Here are 7 crystals of three elements with their formation energy and mean nearest-neighbour distance. The values come from PET-OMat-S+D3(BJ) calculations run in UPET.

```
crystal           formation energy (eV/atom)  mean nearest-neighbour distance (Å)
BiSb3Te6 (R3m)                       -0.1504                                 3.05
ZnPbTe2 (P6_3mc)                     -0.1755                                 2.76
GaInAs2 (Cm)                         -0.2143                                 2.51
YGa5N6 (P-3m1)                       -0.3973                                 2.16
W2TeSe3 (Imm2)                       -0.4223                                 2.57
Zn2SeS (Pmn2_1)                      -0.7537                                 2.36
LiAlBr4 (P-4m2)                      -1.2322                                 2.48
```

As a rule, though with exceptions, the formation energy is higher where the mean nearest-neighbour distance is larger. This does not hold for LiAlBr4 and YGa5N6, though: the mean nearest-neighbour distance of LiAlBr4 is larger (2.48 Å compared with 2.16 Å), yet its formation energy is lower than that of YGa5N6 (-1.2322 eV/atom compared with -0.3973 eV/atom). Averaged over the 3 crystals that contain tellurium, the formation energy is -0.2494 eV/atom. For the rest it is -0.6494 eV/atom.